# Calculated longitudinal speed of sound and Debye temperature for crystals of four elements

For this exercise we calculated the longitudinal speed of sound and Debye temperature of 11 crystals of four elements with HSEsol, using the unnamed code, and collected the results in the table.

```
crystal            longitudinal speed of sound (km/s)  elastic Debye temperature (K)
HfZn3Al2Ga (C2/m)                                 5.0                            373
HfZn3AlGa2 (C2/m)                                 4.8                            354
LiAl2AgS4 (I-4)                                   5.5                            341
Ga2Cu2Se3S (C2)                                   4.8                            307
Sr2ScRuO6 (Fm-3m)                                 7.6                            618
ZnGaCuS3 (Cm)                                     5.5                            366
LiAl2AgTe4 (I-4)                                  3.6                            200
LiAl2AgSe4 (I-4)                                  4.2                            250
MgZnGe2As4 (I-4)                                  4.9                            318
GaCuSeS (Cc)                                      5.0                            327
Ga2Cu2SeS3 (C2)                                   5.3                            349
```

Compare the Debye temperature with the longitudinal speed of sound: where one is higher, the other is usually higher too. HfZn3Al2Ga and LiAl2AgS4 go against this. The Debye temperature is higher for HfZn3Al2Ga (373 K) than for LiAl2AgS4 (341 K), whereas the longitudinal speed of sound of HfZn3Al2Ga, 5.0 km/s, is lower than that of LiAl2AgS4, 5.5 km/s. The 3 crystals that contain lithium have a mean longitudinal speed of sound of 4.4 km/s, the others one of 5.4 km/s.

Whether all of these crystals can be made is not something these calculations can show, and some of them exist only on paper.